Crystals that contain aluminium: calculated band gap and effective electron mass

Calculated values only: band gap and effective electron mass of 13 crystals that contain aluminium, obtained with GPAW at the MS2 level. Geometries come from an earlier relaxation with r2SCAN. The mean atomic mass is not a calculated result. It follows directly from the formula.

```
crystal,structure,band gap (eV),mean atomic mass (u),electron mass (mₑ)
Al2SbP,P3m1,0.85,51.67,0.19
ScAlO3,cubic perovskite,1.81,23.99,0.62
YAl3F12,Im-3m,7.65,24.86,0.58
Sc2AlGaO6,Cm,3.15,28.26,0.54
Al2TeSe4,I4/m,1.76,71.06,0.73
LuAlGa2S6,R3,1.52,53.38,0.24
LuAlGa2Se6,R3,0.71,81.52,0.12
Y3AlF12,Im-3m,7.04,32.60,0.62
BaHfAl2O6,P4/mmm,2.23,46.58,0.54
AlInCu2O4,C2/m,0.92,41.61,0.54
Al5GaN6,P4/mmm,3.11,24.06,0.51
AlGaIn2O6,Cm,1.65,42.23,0.22
Al2Ga4As5P,P1,1.50,61.54,0.19
```

The effective electron mass ranges from 0.12 mₑ for LuAlGa2Se6 to 0.73 mₑ for Al2TeSe4. A larger effective electron mass tends to come with a larger band gap in this set. Not every pair fits. Al2TeSe4 has 0.73 mₑ for the effective electron mass and Sc2AlGaO6 has 0.54 mₑ, but the band gap of Al2TeSe4 (1.76 eV) is smaller than that of Sc2AlGaO6 (3.15 eV). The 6 crystals that contain gallium have a mean effective electron mass of 0.30 mₑ. The others average 0.55 mₑ.